Calculated lattice parameter a and shear modulus for crystals of space group P31m

The table below lists 12 crystals of space group P31m with their lattice parameter a and shear modulus. All of these values come from PET-MAD-S 1.6+D3(BJ) calculations run in UPET 0.3.1.

| crystal | a (Å) | shear modulus (GPa) |
|---|---|---|
| Mg3Cd3Te5S | 7.755 | 14 |
| Zn2Cd2TeSe2S | 7.201 | 19 |
| Mg3Cd3TeS5 | 7.178 | 17 |
| Al3Ga3Sb3AsP2 | 7.075 | 35 |
| Al2GaIn9Te3Se9 | 6.959 | 16 |
| Al4Te2SeS | 6.710 | 15 |
| GeSn2Se3S3 | 6.349 | 19 |
| Ge2SnSe3S3 | 6.210 | 19 |
| SiGe2Pb3C6 | 5.948 | 82 |
| Si2GePb3C6 | 5.898 | 84 |
| Al3GaIn2N6 | 5.614 | 94 |
| Al5GaN6 | 5.384 | 125 |

If you sort by lattice parameter a, the shear modulus tends to drop as you go along. It is a tendency, not a strict rule. Zn2Cd2TeSe2S and Al4Te2SeS go against the trend. Zn2Cd2TeSe2S has the larger lattice parameter a of the two (7.201 Å versus 6.710 Å), but its shear modulus of 19 GPa is higher than the 15 GPa we get for Al4Te2SeS. A quick split helps here: the 6 crystals that contain sulfur come to 17 GPa in mean shear modulus, the others to 73 GPa.

These results say nothing about whether every crystal here can be made. Some are known only on paper.